## Density of states near the Fermi level and Fermi velocity for a set of crystals of the CdI2 type

Listed are 9 crystals of the CdI2 type together with their density of states near the Fermi level and Fermi velocity. The numbers come from calculations with PBE, run in CP2K. Structures were relaxed with PBE+D3(BJ) first, and the properties were then calculated on those fixed structures with a different method. The mean atomic mass is not a calculated result. It follows directly from the chemical formula.

| crystal | mean atomic mass (u) | DOS within 0.2 eV of the Fermi level (states/eV per atom) | mean Fermi velocity (×10⁵ m/s) |
|---|---|---|---|
| RuS2 | 55 | 1.15 | 2.5 |
| VS2 | 38 | 0.69 | 3.4 |
| MoS2 | 53 | 0.42 | 3.9 |
| TiSe2 | 69 | 0.31 | 4.2 |
| PdS2 | 57 | 0.31 | 4.2 |
| ZrTe2 | 115 | 0.33 | 5.4 |
| TaS2 | 82 | 0.47 | 5.6 |
| PtTe2 | 150 | 0.39 | 5.8 |
| IrTe2 | 149 | 0.59 | 5.8 |

As a rough rule in this set, the higher the mean atomic mass, the higher the Fermi velocity, with some pairs breaking the pattern. A case that breaks the pattern is RuS2. Its mean atomic mass of 55 u is higher than the 38 u of VS2, and yet its Fermi velocity, at 2.5 ×10⁵ m/s, is lower than the 3.4 ×10⁵ m/s of VS2.